# Transverse speed of sound, elastic constant C12, elastic constant C13 and density in crystals that contain antimony, computed values

We ran PBE calculations in GPAW for 15 crystals that contain antimony. The table shows the resulting transverse speed of sound, elastic constant C12, elastic constant C13 and density.

| crystal | transverse speed of sound (km/s) | C12 (GPa) | C13 (GPa) | density (g/cm³) |
|---|---|---|---|---|
| GaInSbAs (P3m1) | 2.22 | 33.10 | 21.69 | 5.33 |
| AlGa2Sb3 (I-4m2) | 2.44 | 17.25 | 33.43 | 4.90 |
| AlIn2SbP2 (I-4m2) | 2.53 | 25.27 | 43.48 | 4.50 |
| Al3Sb2As (P3m1) | 2.82 | 32.34 | 27.76 | 3.97 |
| AlGaInSb3 (P3m1) | 2.20 | 27.84 | 23.31 | 4.98 |
| Na3Sb (P6_3/mmc) | 2.13 | 14.87 | 4.45 | 2.66 |
| AlIn2Sb3 (I-4m2) | 2.08 | 17.57 | 28.74 | 5.08 |
| Ga2InSb3 (I-4m2) | 2.15 | 17.79 | 31.11 | 5.37 |
| Ga3SbP2 (I-4m2) | 2.97 | 22.76 | 45.70 | 4.54 |
| Al2InSb3 (P3m1) | 2.36 | 28.60 | 23.63 | 4.63 |
| Al3SbAsP (P3m1) | 3.27 | 37.76 | 31.92 | 3.46 |
| Al4SbAsP2 (P-42m) | 3.50 | 50.32 | 49.97 | 3.22 |
| BaCd2Sb2 (P-3m1) | 1.68 | 20.98 | 20.63 | 6.05 |
| Al2SbAs (P3m1) | 2.88 | 36.72 | 26.82 | 3.89 |
| AlInSbP (P3m1) | 2.53 | 37.32 | 25.18 | 4.40 |

Of all crystals in the table, Al4SbAsP2 has the highest elastic constant C12 (50.32 GPa). Na3Sb has the lowest elastic constant C12 (14.87 GPa). Compare the transverse speed of sound and elastic constant C12 columns. Mostly, where the transverse speed of sound is higher, the elastic constant C12 is higher too. The trend is not strict. For Ga3SbP2 the transverse speed of sound is 2.97 km/s, for GaInSbAs it is 2.22 km/s. So Ga3SbP2 has the higher transverse speed of sound. But the elastic constant C12 of Ga3SbP2 (22.76 GPa) is lower than that of GaInSbAs (33.10 GPa). Likewise, AlGa2Sb3 does not follow the trend when set against AlGaInSb3. Its transverse speed of sound is higher (2.44 km/s versus 2.20 km/s). But its elastic constant C12 is lower (17.25 GPa versus 27.84 GPa).